### Films with (100) faces that contain oxygen compared by work function, surface energy and band gap

The values in the following table, the work function, surface energy and band gap of 8 films with (100) faces that contain oxygen, were obtained from PBE calculations in VASP 6.6.1.

| crystal | crystal structure | film | work function (eV) | surface energy (J/m²) | band gap (eV) |
|---|---|---|---|---|---|
| VO2(100) | C2/m | 5.7 Å | 5.117 | 0.3 | 0.00 |
| Li2NiAuO4(100) | I-4m2 | 4.3 Å | 5.354 | 0.4 | 0.00 |
| VMnO4(100) | Cmmm | 6.4 Å | 6.272 | 0.4 | 0.00 |
| LaSbSe2O(100) | P4/nmm | 6.1 Å | 4.034 | 0.6 | 0.00 |
| SrCu2O3(100) | Pmmn | 6.0 Å | 4.053 | 0.8 | 0.00 |
| NbVO4(100) | P-42_1m | 9.4 Å | 5.333 | 0.8 | 0.00 |
| MgSnO2(100) | P4/nmm | 4.7 Å | 4.415 | 1.1 | 0.00 |
| RuWO4(100) | Cmmm | 13.6 Å | 5.665 | 1.2 | 0.00 |

At 1.2 J/m², the surface energy of RuWO4(100) is the highest in the table. At the other end stands VO2(100), whose surface energy of 0.3 J/m² is the lowest. In this table, the surface energy and the work function show no clear relation to each other. The mean surface energy is 0.5 J/m² for the 3 crystals that contain vanadium and 0.8 J/m² for those that do not.